Bulk modulus, lattice parameter c and Debye temperature of crystals of space group Amm2 that contain phosphorus

Each row is one of 9 crystals of space group Amm2 that contain phosphorus. The columns give the bulk modulus, lattice parameter c and Debye temperature. These are calculated values, obtained with GFN1-xTB in tblite.

```
crystal,bulk modulus (GPa),c (Å),elastic Debye temperature (K)
In3TlAs3P,52.06,12.187,193.7
In4AsP3,63.66,11.984,238.5
Ga4SbP3,65.45,11.526,320.6
Al2Ga2AsP3,60.40,11.186,373.2
Al8As5P3,68.71,11.121,371.7
Al4AsP3,69.75,11.102,437.0
B4BiP3,139.18,9.633,614.2
B4SbP3,148.51,9.443,736.2
B4AsP3,159.81,9.217,868.5
```

Sorting by lattice parameter c roughly reverses the order by Debye temperature. Crystals with a larger lattice parameter c mostly have a lower Debye temperature. Compare Al2Ga2AsP3 and Al8As5P3. Al2Ga2AsP3 has the larger lattice parameter c, 11.186 Å against 11.121 Å. But its Debye temperature is higher, 373.2 K against 371.7 K.